Minimum optical phonon frequency, maximum zone-centre phonon frequency without LO shift and mean nearest-neighbour distance computed for crystals that contain selenium

For 16 crystals that contain selenium, the minimum optical phonon frequency, maximum zone-centre phonon frequency without LO shift and mean nearest-neighbour distance given below were obtained from SevenNet-0+D3(BJ) calculations performed with SevenNet 0.13.0.

```
crystal       structure  min. optical phonon at Γ (cm⁻¹)  max. phonon at Γ, no LO shift (cm⁻¹)  mean nearest-neighbour distance (Å)
Bi2Sb2Te5Se        C2/m                             30.4                                161.80                                3.027
Al4Se3S            P3m1                             18.4                                493.35                                2.410
Sb2As2Te5Se         R3m                             14.5                                189.12                                2.912
HfSe2         CdI2 type                            101.6                                204.46                                2.670
GeSn3Se7S            Pm                             19.1                                263.87                                2.625
GaInSeS           P-6m2                             17.9                                278.19                                2.516
AlHgAsSe            R3m                             44.6                                319.40                                2.462
BiSb3Te3Se3         R3m                             15.3                                171.39                                2.950
In4Te2SeS          P3m1                            -40.0                                225.20                                2.724
Bi3SbTe4Se2          Cm                             28.8                                161.90                                2.986
W2SeS3            P-3m1                             15.6                                404.18                                2.432
Na3AlGeSe          Ima2                             56.2                                352.49                                2.730
HfSnSe2S2          P2/m                             55.9                                278.88                                2.592
AlAuSe2          Pmn2_1                             30.1                                359.02                                2.441
In2Sb2Te3Se3         Cm                             20.5                                174.29                                2.835
Ga2In2Se3S         P3m1                             17.1                                264.82                                2.536
```

The maximum zone-centre phonon frequency without LO shift is highest for Al4Se3S (493.35 cm⁻¹) and lowest for Bi2Sb2Te5Se (161.80 cm⁻¹). The mean nearest-neighbour distance tends to be smaller where the maximum zone-centre phonon frequency without LO shift is higher, although the trend is not strict. An exception is Na3AlGeSe: its maximum zone-centre phonon frequency without LO shift (352.49 cm⁻¹) is higher than that of Ga2In2Se3S (264.82 cm⁻¹), yet its mean nearest-neighbour distance (2.730 Å) is larger than that of Ga2In2Se3S (2.536 Å). In the phonon frequencies listed in the table, negative values denote imaginary frequencies. An imaginary frequency indicates that the structure is not stable in this form.